Calculated formation energy, net spin moment per atom and band gap on the k-point mesh of crystals that contain manganese

This page gathers formation energy, net spin moment per atom and band gap on the k-point mesh for 12 crystals that contain manganese. None of these numbers are measured. They come from PBE+U calculations run in VASP 6.6.1. A gap below 0.1 eV counts as zero.

| crystal | structure | formation energy (eV/atom) | net moment per atom (μB) | gap on the k-point mesh (eV) |
|---|---|---|---|---|
| MnAg2GeO5 | P4/nmm | -1.284 | 0.334 | 0.0 |
| RbVMn2O7 | P2/c | -1.825 | 0.545 | 0.3 |
| YMn4Co3O12 | Im-3 | -1.947 | 1.100 | 0.0 |
| Li5Mn5Co2O12 | C2 | -1.993 | 1.083 | 0.7 |
| MnAg2F5 | C2/c | -2.035 | 0.000 | 1.4 |
| MgMnO3 | R-3 | -2.383 | 0.600 | 2.0 |
| LiMn2O2F3 | Cmcm | -2.571 | 0.000 | 1.6 |
| Ca4V3MnO13 | R3m | -2.671 | 0.190 | 0.0 |
| CsKMnF6 | Cmcm | -2.904 | 0.333 | 3.2 |
| ZrMnTlF7 | Cmcm | -3.401 | 0.500 | 4.7 |
| Li2ZrMnF8 | I-4 | -3.546 | 0.417 | 5.0 |
| SrCaMnF6 | Aea2 | -3.799 | 0.000 | 4.8 |

- The highest formation energy in the table belongs to MnAg2GeO5 (-1.284 eV/atom). The lowest formation energy belongs to SrCaMnF6 (-3.799 eV/atom).
- If you compare pairs of crystals, the one with the higher formation energy mostly has the smaller band gap on the k-point mesh.
- An example that breaks the pattern: Li5Mn5Co2O12 (formation energy -1.993 eV/atom, band gap on the k-point mesh 0.7 eV) and Ca4V3MnO13 (formation energy -2.671 eV/atom, band gap on the k-point mesh 0.0 eV). Although the formation energy of Li5Mn5Co2O12 is higher, its band gap on the k-point mesh is larger.
- Averaged over the 7 crystals that contain oxygen, the formation energy is -2.096 eV/atom, compared with -3.137 eV/atom for the rest.

A calculated crystal is not always one that can be made. Some of the crystals here exist only on paper, and calculations like these cannot settle the question.